# Results for aluminium vacancies: maximum shift of a host atom, defect formation energy and outward shift of the neighbours

Using the unnamed code, r2SCAN calculations were carried out for 9 aluminium vacancies. The table holds their calculated maximum shift of a host atom, defect formation energy and outward shift of the neighbours.

| crystal | crystal structure | defect | max. shift of a host atom (Å) | defect formation energy (eV) | mean outward shift of neighbours (Å) |
|---|---|---|---|---|---|
| Zr2Al4C5 | R-3m | Al vacancy (site 1 of 2), cell of 43 atoms | 0.4 | 5.87 | 0.298 |
| Sc2AlInO6 | R3 | Al vacancy, cell of 39 atoms | 0.4 | 13.16 | 0.264 |
| AlB2AsP2 | Cm | Al vacancy, +3% biaxial strain in the (10-10) plane, cell of 23 atoms | 0.3 | −0.17 | −0.186 |
| Al3In | I4/mmm | Al vacancy (site 1 of 2), cell of 35 atoms | 0.2 | 0.17 | −0.023 |
| ZrAl2Ga | I4/mmm | Al vacancy, cell of 35 atoms | 0.1 | 2.64 | −0.033 |
| Al6Sb3AsP2 | Pmm2 | Al vacancy (site 1 of 6), cell of 23 atoms | 0.1 | 4.70 | 0.075 |
| Al6CoNiCu2 | P3m1 | Al vacancy (next to 6 Al, 3 Co and 3 Cu), cell of 29 atoms | 0.1 | 2.95 | −0.043 |
| HfNbAlC | P-3m1 | Al vacancy, cell of 31 atoms | 0.1 | 3.22 | −0.008 |
| Al5Co4Pt | P4/mmm | Al vacancy (site 1 of 3), cell of 39 atoms | 0.1 | 3.75 | −0.042 |

- Crystals with a higher defect formation energy mostly had a larger outward shift of the neighbours as well.
- The Al vacancy in Al6CoNiCu2 and the Al vacancy in Al3In went against this tendency. The Al vacancy in Al6CoNiCu2 had the higher defect formation energy (2.95 eV against 0.17 eV), yet its outward shift of the neighbours (−0.043 Å) was smaller than that of the Al vacancy in Al3In (−0.023 Å).
- The Al vacancy in Zr2Al4C5 had the largest outward shift of the neighbours, at 0.298 Å, and the Al vacancy in AlB2AsP2 the smallest, at −0.186 Å.

Each defect was neutral. Its energy was referenced to the pure elements, with which atoms were exchanged.